**Table of mean nearest-neighbour distance, elastic constant C33 and shear modulus for crystals of three elements**

Using the unnamed code with PBEsol, the mean nearest-neighbour distance, elastic constant C33 and shear modulus were calculated for 11 crystals of three elements. The table shows the results.

```
crystal,mean nearest-neighbour distance (Å),C33 (GPa),shear modulus (GPa)
AlMoN2 (P3m1),1.90,520,78
TiTa3N2 (P3m1),2.13,447,125
NbMoN2 (P-6m2),2.18,754,197
Zr2W3N5 (P-6m2),2.18,641,185
Zr2HfN3 (I4/mmm),2.25,600,164
Hf3C2N (P-3m1),2.27,504,201
Mg2Ni3N (R-3m),2.30,241,56
GaNi5As (P4/mmm),2.36,273,85
Cr4AlGa (P4/nmm),2.44,302,106
Gd2BiN (P4/nmm),2.50,131,33
Y2ZnPt (P4/mmm),3.00,117,39
```

At the top of the range of elastic constant C33 is NbMoN2 with 754 GPa. At the bottom is Y2ZnPt with 117 GPa. On the whole, the elastic constant C33 is higher where the shear modulus is higher. Against this tendency, TiTa3N2 has a higher shear modulus than AlMoN2 (125 GPa against 78 GPa) and still a lower elastic constant C33 (447 GPa against 520 GPa). The 8 crystals that contain nitrogen have a mean elastic constant C33 of 480 GPa. For the others, the mean is 231 GPa.